### Band gaps of crystals that contain potassium

We calculated the band gaps for 10 crystals that contain potassium, using PBEsol in Quantum ESPRESSO, and collected the results in the table that follows. Keep in mind that the mean atomic mass is fixed by the formula and isn't calculated.

```
crystal             band gap (eV)  mean atomic mass (u)
KLaHfSnO6 (P4/mmm)            2.6                    57
KNbS3 (R3m)                   0.2                    46
K2BrClO6 (R3m)                4.3                    29
KPt2S3 (R-3m)                 1.2                    88
KTaO3 (C2/m)                  3.6                    54
RbKInCuCl6 (R-3m)             0.0                    52
K2NaAs (P6_3/mmc)             0.2                    44
K3LiNb4O12 (R3m)              2.3                    34
KHf2BiO6 (P4/mmm)             2.2                    70
KScSn2O6 (P4/mmm)             1.6                    42
```

K2BrClO6 comes out with the largest band gap in the table, 4.3 eV, while RbKInCuCl6 has the smallest, 0.0 eV. Sorting by band gap leaves the mean atomic masses scattered, so for this set there is no clear link between them. The mean band gap is 2.8 eV for the 6 crystals that contain oxygen and 0.4 eV for all the rest.